## Shear modulus, maximum zone-centre phonon frequency without LO shift and mean nearest-neighbour distance calculated for crystals that contain silver

The table gives the shear modulus, maximum zone-centre phonon frequency without LO shift and mean nearest-neighbour distance calculated for 18 crystals that contain silver. The calculations were performed with UPET at the PET-OMat-S level. Calculations of this kind do not establish whether all of these crystals can be made, and some of them exist only on paper.

| crystal | structure | shear modulus (GPa) | max. phonon at Γ, no LO shift (cm⁻¹) | mean nearest-neighbour distance (Å) |
|---|---|---|---|---|
| CuAg3Au2Sn2 | Amm2 | 11 | 151.4 | 2.868 |
| NaAgSe | P4/nmm | 17 | 157.3 | 2.877 |
| Ag2PdSn | Pmmn | 21 | 161.4 | 2.846 |
| NiAg2Sn | P4/nmm | 18 | 186.3 | 2.734 |
| TiAgPt2 | P4/mmm | 49 | 187.9 | 2.806 |
| SrNiAgAs2 | I-4m2 | 24 | 206.7 | 2.714 |
| TiAgRu2 | I-4m2 | 62 | 212.9 | 2.744 |
| CuAgPt | P3m1 | 54 | 214.0 | 2.667 |
| Cu3Ag | Cu3Au type | 38 | 215.2 | 2.660 |
| Ni2CuAg | Amm2 | 41 | 248.6 | 2.521 |
| Cu3Ag2BrCl4 | R3m | 9 | 250.1 | 2.410 |
| TiAgGe | I4/mmm | 45 | 264.2 | 2.604 |
| Al5Ag | P2/m | 20 | 301.0 | 2.842 |
| ScAgSeS | Cc | 9 | 335.2 | 2.516 |
| Al3Co2Ag | P4/mmm | 64 | 352.5 | 2.526 |
| BeAg2SnSe4 | I-4 | 17 | 445.6 | 2.405 |
| Li2AgN | P4/mmm | 23 | 654.4 | 1.991 |
| TaAgN2 | R-3m | 51 | 706.2 | 2.108 |

A higher maximum zone-centre phonon frequency without LO shift is generally accompanied by a smaller mean nearest-neighbour distance, although the trend is not strict. An exception is found for Al5Ag and CuAgPt. The maximum zone-centre phonon frequency without LO shift of Al5Ag is higher (301.0 cm⁻¹ against 214.0 cm⁻¹), yet its mean nearest-neighbour distance is larger (2.842 Å against 2.667 Å). Likewise, Al3Co2Ag has a higher maximum zone-centre phonon frequency without LO shift than Cu3Ag2BrCl4 (352.5 cm⁻¹ and 250.1 cm⁻¹, respectively), yet the mean nearest-neighbour distance of Al3Co2Ag is larger (2.526 Å compared with 2.410 Å). The largest mean nearest-neighbour distance in the table is found for NaAgSe (2.877 Å), and the smallest for Li2AgN (1.991 Å).